**Results for crystals that contain oxygen: effective electron mass and minimum direct gap**

The following table covers 11 crystals that contain oxygen. It shows their calculated effective electron mass and minimum direct gap, obtained with vdW-DF in SIESTA. These results rest on structures relaxed with r2SCAN, which is another method than the one used here. The mean atomic mass is not a calculated result. It follows directly from the formula of each crystal.

```
crystal    structure  electron mass (mₑ)  mean atomic mass (u)  minimum direct gap (eV)
CsLaSn2O6     P4/mmm                 0.2                    61                      1.2
GaInAg2O4       C2/m                 0.3                    58                      1.0
NbVAg2O6       Fm-3m                 0.3                    46                      0.4
Li2GaInO4       C2/m                 0.4                    33                      3.3
HfSnO4          R-3m                 0.4                    60                      2.9
ScInO3           R3c                 0.4                    42                      3.0
GaInCu2O4       C2/m                 0.4                    47                      0.9
KSrGeO3F       P-6m2                 0.6                    38                      2.9
BaHf2PbO6     P4/mmm                 0.7                    80                      3.8
ZrHfO4          R-3m                 0.9                    56                      3.7
Sc3GaO6           R3                 1.9                    30                      4.4
```

The effective electron mass and the minimum direct gap tend to move together. A crystal with a larger effective electron mass usually has a larger minimum direct gap as well. The tendency does not hold everywhere. Take KSrGeO3F and Li2GaInO4. The effective electron mass of KSrGeO3F is 0.6 mₑ and that of Li2GaInO4 is 0.4 mₑ, so KSrGeO3F has the larger effective electron mass. Even so, the minimum direct gap of KSrGeO3F is smaller than that of Li2GaInO4, 2.9 eV compared with 3.3 eV. Of all the crystals here, Sc3GaO6 has the largest effective electron mass, with 1.9 mₑ. The smallest effective electron mass is found for CsLaSn2O6, with 0.2 mₑ.